Table of band gap and effective electron mass for sheets that contain gallium

For 8 sheets that contain gallium, the table gives the band gap and effective electron mass, all calculated in GPAW 26.7.0 at the LDA level. For the structures, we relied on a prior relaxation with r2SCAN+D3(BJ).

| crystal | form | band gap (eV) | electron mass (mₑ) |
|---|---|---|---|
| GaSe | 2 layers | 1.4 | 0.134 |
| GaInSe2 | single layer | 1.4 | 0.148 |
| GaIn3Se4 | single layer | 1.4 | 0.165 |
| Ga2SeS | 3 layers | 1.3 | 0.167 |
| Ga4Se3S | single layer | 2.0 | 0.183 |
| Ga4TeSeS2 | single layer | 1.3 | 0.184 |
| GaInS2 | 3 layers | 0.9 | 0.208 |
| GaS | 2 layers | 2.0 | 0.516 |

Sorting by band gap doesn't bring the effective electron mass into any clear order here.